Below are calculated values for 11 crystals of space group I4/mmm. The table gives the formation energy and net spin moment per atom, computed with PBE in SIESTA.

```
crystal        formation energy (eV/atom)  net moment per atom (μB)
Ba4TiRuSn2O12                      -2.334                     0.108
Ba3Ru2O7                           -2.068                     0.334
Ca3Ru2O7                           -2.028                     0.322
CrCd2O4                            -1.339                     0.278
Ta4Al3Co8Ag                        -0.234                     0.319
Ga2Fe9Si                           -0.144                     1.560
Ga2Fe9Ge                           -0.067                     1.611
Mn2CoNi12Pt                        -0.059                     1.034
Fe2CoPd                             0.016                     1.888
Co2Cu                               0.123                     1.068
Fe3C2                               0.333                     0.900
```

In general, a higher formation energy goes with a larger net spin moment per atom. Fe3C2 and Ga2Fe9Ge go against this. Fe3C2 has a higher formation energy (0.333 eV/atom against -0.067 eV/atom), yet its net spin moment per atom is smaller (0.900 μB against 1.611 μB). CrCd2O4 and Ba3Ru2O7 form one more exception. The formation energy is higher for CrCd2O4 (-1.339 eV/atom) than for Ba3Ru2O7 (-2.068 eV/atom). The net spin moment per atom, however, is smaller for CrCd2O4. It is 0.278 μB, compared with 0.334 μB for Ba3Ru2O7. The mean formation energy is -2.143 eV/atom for the 3 crystals that contain ruthenium, and -0.171 eV/atom for the others. At the top of the range in formation energy is Fe3C2, with 0.333 eV/atom. At the bottom is Ba4TiRuSn2O12, with -2.334 eV/atom.